Band gap and effective hole mass of crystals of space group Pm

Below are calculated band gap and effective hole mass for 11 crystals of space group Pm. Method: PBE, program: CP2K 2026.2. The geometries used here were relaxed with rev-vdW-DF2 first.

| crystal | band gap (eV) | hole mass (mₑ) |
|---|---|---|
| CrMo3O12 | 1.01 | 1.80 |
| W3MoTe3S5 | 0.81 | 1.56 |
| WMo3Te4Se4 | 0.65 | 1.34 |
| WMo3Te4S4 | 0.55 | 1.25 |
| W3MoTe2SeS5 | 0.89 | 0.97 |
| W3MoTeSe2S5 | 0.86 | 0.93 |
| WMo3Se4S4 | 0.77 | 0.88 |
| Ge3SnO4 | 0.93 | 0.58 |
| Ge3SnS4 | 0.96 | 0.44 |
| Ge3SnSe4 | 0.57 | 0.41 |
| Ge8Se7S | 0.68 | 0.39 |

- The largest effective hole mass belongs to CrMo3O12 (1.80 mₑ), the smallest to Ge8Se7S (0.39 mₑ).
- I don't see any clear relation between band gap and effective hole mass in this table.
- Here one element moves down its group (Ge3SnO4 0.58 mₑ, Ge3SnS4 0.44 mₑ, Ge3SnSe4 0.41 mₑ), and the effective hole mass keeps falling.
- Mean effective hole mass: 1.25 mₑ for the 7 crystals that contain molybdenum, 0.45 mₑ for all others.